Table of computed surface energy and mean nearest-neighbour distance for films with (11-20) faces

The table lists the surface energy and mean nearest-neighbour distance of 13 films with (11-20) faces. We calculate all values with PET-OMAD-S in UPET.

| crystal | crystal structure | film | surface energy (J/m²) | mean nearest-neighbour distance (Å) |
|---|---|---|---|---|
| HgZnTe2(11-20) | R3m | 4.4 Å | 0.185 | 2.62 |
| SnPb4Se5(11-20) | R-3m | 8.6 Å | 0.324 | 2.83 |
| MgZn2CdS4(11-20) | R3m | 9.8 Å | 0.441 | 2.33 |
| CuAu2Sn3(11-20) | R-3c | 3.7 Å | 0.601 | 2.62 |
| Al3As2P(11-20) | P3m1 | 4.0 Å | 0.726 | 2.36 |
| Mg2GeSe3(11-20) | P-3m1 | 5.9 Å | 0.801 | 2.66 |
| GaAlP2(11-20) | R3m | 7.7 Å | 0.947 | 2.33 |
| ZrWN2(11-20) | P-6m2 | 3.7 Å | 1.373 | 2.03 |
| MoN(11-20) | WC type | 7.2 Å | 2.110 | 2.10 |
| MoB2(11-20) | P6/mmm | 7.5 Å | 2.418 | 1.93 |
| TaNbC2(11-20) | P-6m2 | 7.6 Å | 2.544 | 2.13 |
| TaP(11-20) | WC type | 8.2 Å | 2.602 | 2.48 |
| Ti2CN(11-20) | R-3m | 7.5 Å | 3.495 | 2.03 |

The table spans surface energy values between 0.185 J/m², for HgZnTe2(11-20), and 3.495 J/m², for Ti2CN(11-20). A larger mean nearest-neighbour distance mostly goes with a lower surface energy in this set. One exception is TaP(11-20): its mean nearest-neighbour distance is larger than that of ZrWN2(11-20) (2.48 Å against 2.03 Å), yet its surface energy is higher (2.602 J/m² against 1.373 J/m²). We find a further counterexample in Mg2GeSe3(11-20) and MgZn2CdS4(11-20). With 2.66 Å, Mg2GeSe3(11-20) has the larger mean nearest-neighbour distance, while MgZn2CdS4(11-20) reaches 2.33 Å. The surface energy of Mg2GeSe3(11-20), however, is higher, at 0.801 J/m² compared with 0.441 J/m² for MgZn2CdS4(11-20). We split the table into the 3 crystals that contain nitrogen and the others. Their mean surface energy is 2.326 J/m² and 1.159 J/m², respectively.